### Calculated volume per atom, lattice parameter b, formation energy and net spin moment per atom of crystals of space group P2/c

Listed below are 6 crystals of space group P2/c together with their volume per atom, lattice parameter b, formation energy and net spin moment per atom, as calculated with PBE using VASP.

\begin{tabular}{lrrrr}
\hline
crystal & volume per atom (Å³) & b (Å) & formation energy (eV/atom) & net moment per atom (μB) \\
\hline
MnMoN & 11.0 & 5.71 & -0.24 & 0.681 \\
VWO4 & 11.0 & 5.67 & -2.11 & 0.500 \\
NiWO4 & 10.9 & 5.71 & -1.68 & 0.333 \\
ScCr2Si2 & 14.3 & 7.64 & -0.40 & 0.000 \\
HfCr2Ge2 & 15.2 & 7.81 & -0.21 & 0.000 \\
ScCr2Ge2 & 15.8 & 7.85 & -0.25 & 0.000 \\
\hline
\end{tabular}

For most pairs of crystals, the one with the larger net spin moment per atom has the smaller lattice parameter b. The trend does not hold for MnMoN and VWO4. Although the net spin moment per atom of MnMoN is larger, at 0.681 μB compared with 0.500 μB, its lattice parameter b is larger: 5.71 Å against 5.67 Å. A mean net spin moment per atom of 0.000 μB is found for the 3 crystals that contain chromium, compared with 0.505 μB for the rest.